**Computed band gaps for crystals of space group I-42d**

This report covers 15 crystals of space group I-42d. Their band gaps were obtained from r2SCAN+D3(BJ) calculations carried out in GPAW and are given in the following table. All calculations start from structures that had previously been relaxed with r2SCAN. The mean atomic mass listed in the table is not a result of the calculations but follows directly from the chemical formula.

| crystal | band gap (eV) | mean atomic mass (u) |
|---|---|---|
| SiO2 | 6.58 | 20 |
| GeO2 | 4.54 | 35 |
| NaAlS2 | 4.36 | 29 |
| LiAlS2 | 4.03 | 25 |
| BeGeN2 | 3.79 | 27 |
| MgGeN2 | 3.25 | 31 |
| AlAgS2 | 2.48 | 50 |
| AgGaS2 | 1.55 | 60 |
| AlAuS2 | 1.29 | 72 |
| CdSiAs2 | 1.08 | 73 |
| AlAuSe2 | 0.63 | 95 |
| GaCuSe2 | 0.56 | 73 |
| InAgSe2 | 0.36 | 95 |
| CuInS2 | 0.35 | 61 |
| TlCuSe2 | 0.00 | 106 |

A larger band gap is, for the most part, accompanied by a lower mean atomic mass. This does not hold for GeO2 and BeGeN2. The band gap is 4.54 eV for GeO2 and 3.79 eV for BeGeN2, while the mean atomic mass is 35 u and 27 u, so the mean atomic mass of GeO2 is higher. Taking separately the 4 crystals that contain selenium, one obtains a mean band gap of 0.39 eV. The other crystals give a mean of 3.03 eV. Among all entries, the band gap is largest for SiO2, with 6.58 eV, and smallest for TlCuSe2, with 0.00 eV.